## Crystals of space group R3m: maximum zone-centre phonon frequency without LO shift, elastic constant C13 and elastic constant C33

The table lists the maximum zone-centre phonon frequency without LO shift, elastic constant C13 and elastic constant C33 of 15 crystals of space group R3m, calculated with PBEsol in Quantum ESPRESSO 7.5. The mean atomic mass is not a result of the calculations. It follows directly from the formula.

```
crystal,"max. phonon at Γ, no LO shift (cm⁻¹)",mean atomic mass (u),C13 (GPa),C33 (GPa)
TlNO3,1324,53,15,13.72
CsBrO3,778,52,10,24.50
GeSnSeS,205,76,34,58.48
GeS,159,52,33,58.86
MgCdSe2,277,74,35,76.79
ZnHgTeSe,176,118,35,89.11
ZnCdTeSe,184,96,34,91.23
Al4Sb3As,354,69,31,111.45
Al7As6P,437,48,39,144.38
Al3Ga2As3P2,435,51,39,153.09
AlBBiAs,600,80,31,165.49
ZnBeS2,576,35,48,179.58
ScZnAlO4,768,29,88,269.18
ZnGeN2,770,42,86,321.60
B5As2P3,794,30,44,385.71
```

At the top of the range of elastic constant C33 is B5As2P3 with 385.71 GPa. At the bottom is TlNO3 with 13.72 GPa. On the whole, the elastic constant C13 is higher where the elastic constant C33 is higher. The tendency does not hold for AlBBiAs and MgCdSe2: AlBBiAs has the higher elastic constant C33, 165.49 GPa against 76.79 GPa, but a lower elastic constant C13, 31 GPa against 35 GPa. Another case to look at is Al4Sb3As compared with GeSnSeS. Although Al4Sb3As has the higher elastic constant C33 of the two, at 111.45 GPa against 58.48 GPa, its elastic constant C13 is lower: 31 GPa for Al4Sb3As, 34 GPa for GeSnSeS. The 3 crystals that contain phosphorus have a mean elastic constant C33 of 227.73 GPa. For the others, the mean is 121.67 GPa.